## Computed maximum shift of a host atom and defect formation energy, titanium vacancies in crystals that contain germanium

The table lists the maximum shift of a host atom and defect formation energy of 6 titanium vacancies in crystals that contain germanium, calculated with PET-OMAD-S in UPET 0.3.1.

```
crystal   crystal structure                                                defect  max. shift of a host atom (Å)  defect formation energy (eV)
Ti4Si3Ge               Cmmm            Ti vacancy (site 2 of 5), cell of 31 atoms                          0.203                           1.4
Ti2SiGe                C2/m                          Ti vacancy, cell of 31 atoms                          0.164                           1.7
Ti9WGe6                Amm2            Ti vacancy (site 1 of 4), cell of 31 atoms                          0.130                           2.7
TiSiGe                 Fdd2                          Ti vacancy, cell of 35 atoms                          0.143                           3.6
Ti2Si3Ge                 C2  Ti vacancy (next to 3 Ge and 7 Si), cell of 35 atoms                          0.128                           3.8
Ti2GeC             P6_3/mmc                          Ti vacancy, cell of 31 atoms                          0.073                           5.1
```

As a tendency, the defect formation energy is lower where the maximum shift of a host atom is larger. The Ti vacancy in TiSiGe and the Ti vacancy in Ti9WGe6 go against it. Although the maximum shift of a host atom of the Ti vacancy in TiSiGe (0.143 Å) is larger than that of the Ti vacancy in Ti9WGe6 (0.130 Å), its defect formation energy (3.6 eV) is higher than the 2.7 eV of the Ti vacancy in Ti9WGe6. The largest maximum shift of a host atom belongs to the Ti vacancy in Ti4Si3Ge, at 0.203 Å, and the smallest maximum shift of a host atom to the Ti vacancy in Ti2GeC, at 0.073 Å.